**Computed elastic constant C13, maximum zone-centre phonon frequency without LO shift and elastic constant C12 for a set of crystals of space group P3m1**

The table lists the elastic constant C13, maximum zone-centre phonon frequency without LO shift and elastic constant C12 of 9 crystals of space group P3m1, which I calculated with PET-OMAD-S in UPET.

```
crystal     C13 (GPa)  max. phonon at Γ, no LO shift (cm⁻¹)  C12 (GPa)
MoSi4C5           107                                 858.7      112.8
Ge5C3              21                                 737.2       76.9
NbW2CN2           211                                 692.9      205.5
BePbSeS            20                                 456.0       27.0
Li2AlGa2As         26                                 341.9       48.7
Cd6Te2SeS3         37                                 283.6       41.5
MgZnCdTe3          26                                 262.2       30.3
ZnCd2TeSe2         34                                 213.7       38.7
GaIn2Te2Se         36                                 126.2       35.7
```

The maximum zone-centre phonon frequency without LO shift and the elastic constant C12 tend to go together: a higher maximum zone-centre phonon frequency without LO shift mostly comes with a higher elastic constant C12. This does not hold for BePbSeS and ZnCd2TeSe2. With 456.0 cm⁻¹ against 213.7 cm⁻¹, BePbSeS has the higher maximum zone-centre phonon frequency without LO shift, yet its elastic constant C12 is lower: 27.0 GPa against 38.7 GPa. Split by whether they contain carbon, the crystals give mean maximum zone-centre phonon frequencies without LO shift of 762.9 cm⁻¹ (the 3 that do) and 280.6 cm⁻¹ (the rest). Whether every crystal here can be made is not something these calculations show. Some of them exist only on paper.